Crystals that contain copper, with refractive index at 589 nm and refractive index at 193 nm

Calculated refractive index at 589 nm and refractive index at 193 nm are tabulated for 8 crystals that contain copper. Calculations were done with r2SCAN in VASP. The geometries used here come from an earlier relaxation with PBEsol.

```
crystal      structure  refractive index at 589 nm  refractive index at 193 nm
ZrZnCu2Se4       I-42m                         4.1                        1.64
ZrZnCuAgSe4        I-4                         3.8                        1.86
Cu2HgSnTe4         I-4                         3.4                        1.52
TiAlCu6           Pmm2                         3.4                        1.24
CuInS2           I-42d                         3.2                        2.30
Cu2HgSnSe4         I-4                         3.0                        2.07
Cu2HgSnS4          I-4                         2.9                        2.18
CuAg            P4/mmm                         0.6                        1.03
```

In this table, the refractive index at 193 nm does not follow the refractive index at 589 nm in any clear way. The refractive index at 589 nm increases at each step down the group: Cu2HgSnS4 2.9, Cu2HgSnSe4 3.0, Cu2HgSnTe4 3.4. The mean refractive index at 589 nm is 3.6 for the 3 crystals that contain selenium and 2.7 for all others. Whether each of these crystals can be made is not shown by such calculations, and some are known only on paper.